# Sulfur vacancies in crystals that contain sulfur compared by density of states near the Fermi level and outward shift of the neighbours

The table below lists the density of states near the Fermi level and outward shift of the neighbours of 9 sulfur vacancies in crystals that contain sulfur, as calculated with PBEsol in GPAW.

| crystal | crystal structure | defect | DOS within 0.4 eV of the Fermi level (states/eV per atom) | mean outward shift of neighbours (Å) |
|---|---|---|---|---|
| CuS | P6_3/mmc | S vacancy (5-fold site), cell of 35 atoms | 0.353 | −0.45 |
| LiTa2S4 | – | S vacancy (6-fold site), sheet, cell of 27 atoms | 0.383 | 0.00 |
| Zr2CS | P6_3/mmc | S vacancy, cell of 31 atoms | 0.270 | 0.01 |
| WS3 | Imma | S vacancy (3-fold site), cell of 31 atoms | 0.513 | 0.07 |
| NbWS4 | – | S vacancy (next to 1 Nb and 2 W), sheet, cell of 35 atoms | 0.379 | 0.17 |
| Hf3Te2Se2S2 | – | S vacancy, sheet, cell of 26 atoms | 0.328 | 0.36 |
| VS2 | – | S vacancy, sheet, cell of 35 atoms | 0.544 | 0.40 |
| TaS2 | – | S vacancy, sheet, cell of 35 atoms | 0.335 | 0.43 |
| Al2CuS4 | – | S vacancy (next to 3 Cu), sheet, cell of 27 atoms | 0.270 | 0.56 |

Ordering the crystals by density of states near the Fermi level does not bring any evident order to their outward shift of the neighbours. The largest outward shift of the neighbours in the table belongs to the S vacancy in Al2CuS4, at 0.56 Å, and the smallest to the S vacancy in CuS, at −0.45 Å.